Point defects in crystals that contain oxygen, calculated maximum gap near the Fermi level, change in volume per atom and distance to the site's neighbours

We calculated maximum gap near the Fermi level, change in volume per atom and distance to the site's neighbours for 16 point defects in crystals that contain oxygen with PBEsol, using the unnamed plane-wave code. The table gives the results.

| crystal | crystal structure | defect | max. gap near the Fermi level (eV) | change in volume (%) | mean distance to neighbours (Å) |
|---|---|---|---|---|---|
| TiSiO4 | C2 | 4.17% N | 2.6 | 0.4 | 1.786 |
| ZrSiO4 | I4_1/amd | Ga-doped, cell of 36 atoms | 4.6 | 1.9 | 1.797 |
| Si3GeO8 | P2/m | Al-doped, cell of 48 atoms | 3.9 | 0.9 | 1.871 |
| Ta2O5 | Cmmm | Ge-doped, +0.8% biaxial strain in the (001) plane, cell of 42 atoms | 2.3 | -0.6 | 1.945 |
| TaInO4 | P2/c | Ir-doped, cell of 24 atoms | 1.6 | -0.5 | 1.970 |
| Ti2SiGeO8 | Immm | Nb-doped, cell of 36 atoms | 1.2 | 1.2 | 1.972 |
| MgZnGe2O6 | R3 | H-doped, cell of 40 atoms | 3.1 | 1.5 | 2.045 |
| BSbO4 | I4_1/amd | 12.5% Mo | 1.8 | -0.4 | 2.059 |
| AlAgO2 | R-3m | Sn-doped, cell of 28 atoms | 1.0 | 5.4 | 2.064 |
| ScGa2InO6 | P-3m1 | Pb-doped, cell of 30 atoms | 1.0 | 5.0 | 2.193 |
| PbTiO3 | P4mm | Cd-doped, cell of 40 atoms | 1.9 | 6.5 | 2.202 |
| Mg3ZnO4 | Pmmm | 16.7% In | 1.4 | 8.5 | 2.252 |
| VSeO4 | P2_1/c | 6.25% Cl | 1.0 | 0.5 | 2.396 |
| MoBi6O12 | R-3 | 4.17% S | 1.6 | 4.7 | 2.579 |
| LaTaO4 | Cmc2_1 | 12.5% Se | 1.9 | 12.0 | 2.712 |
| ScFeBi2O6 | R3 | 16.7% Cl | 1.0 | 20.0 | 2.878 |

Of the crystals listed, ScFeBi2O6 with 16.7% Cl has the largest change in volume per atom (20.0 %) and Ge-doped Ta2O5 the smallest change in volume per atom (-0.6 %). A larger change in volume per atom generally goes with a larger distance to the site's neighbours in this set. The trend does not hold for Ga-doped ZrSiO4 and BSbO4 with 12.5% Mo. With 1.9 % against -0.4 %, the change in volume per atom of Ga-doped ZrSiO4 is larger, while its distance to the site's neighbours, 1.797 Å against 2.059 Å, is smaller.